**Worked example: elastic constant C44 and formation energy of crystals of space group P-4m2**

The elastic constant C44 and formation energy of 9 crystals of space group P-4m2 appear in the table that follows. They come from calculations with PET-OMat-S+D3(BJ), carried out in UPET.

```
crystal	C44 (GPa)	formation energy (eV/atom)
Zn2SeS	42.3	-0.757
Ga3InAs4	43.4	-0.245
Al4AsP3	58.1	-0.532
ZnHgI4	8.3	-0.698
CdHgI4	7.4	-0.705
CsRbMgSe2	9.3	-0.829
GaIn5P6	44.2	-0.211
Cd4TeS3	16.8	-0.580
ZrTiCo2Bi2	51.7	-0.380
```

Crystals with a higher formation energy tend, on the whole, to have a higher elastic constant C44 as well. Compare Ga3InAs4 with Al4AsP3: Ga3InAs4 has the higher formation energy, -0.245 eV/atom as against -0.532 eV/atom, and yet its elastic constant C44 (43.4 GPa) is lower than that of Al4AsP3 (58.1 GPa). Likewise, ZnHgI4 has a higher formation energy than Zn2SeS (-0.698 eV/atom and -0.757 eV/atom respectively), while its elastic constant C44 is lower (8.3 GPa and 42.3 GPa). The highest formation energy in the table belongs to GaIn5P6, at -0.211 eV/atom, and the lowest to CsRbMgSe2, at -0.829 eV/atom.